The table that follows gathers 7 crystals that contain tungsten together with their volume per atom and maximum zone-centre phonon frequency without LO shift. The values are not measured but calculated, with vdW-DF-C09 as implemented in SIESTA 5.4.2. Unlike the other columns, the mean atomic mass requires no calculation of the kind described here, since it is fixed by the formula.

```
crystal    structure  mean atomic mass (u)  volume per atom (Å³)  max. phonon at Γ, no LO shift (cm⁻¹)
WO3           P4/ncc                  58.0                  13.3                                  1053
VWC2            Pmm2                  64.7                   9.8                                   649
WO3        ReO3 type                  58.0                  13.9                                   591
WMo3S8          Pmm2                  60.7                  17.3                                   466
ZrHfW2Mo2       Imm2                 138.2                  18.0                                   325
WMo        CsCl type                 139.9                  15.6                                   191
RhW          WC type                 143.4                  14.7                                   189
```

Of the crystals in the table, WO3 (P4/ncc) has the highest maximum zone-centre phonon frequency without LO shift, 1053 cm⁻¹, and RhW the lowest, 189 cm⁻¹. By and large, maximum zone-centre phonon frequency without LO shift and mean atomic mass run against each other in this table. A counterexample: VWC2 (maximum zone-centre phonon frequency without LO shift 649 cm⁻¹, mean atomic mass 64.7 u) and WO3 (ReO3 type) (maximum zone-centre phonon frequency without LO shift 591 cm⁻¹, mean atomic mass 58.0 u). The maximum zone-centre phonon frequency without LO shift of VWC2 is higher, yet its mean atomic mass is higher. I have separated the 3 crystals that contain molybdenum from the rest. Their mean maximum zone-centre phonon frequency without LO shift is 327 cm⁻¹, against 620 cm⁻¹ for the others.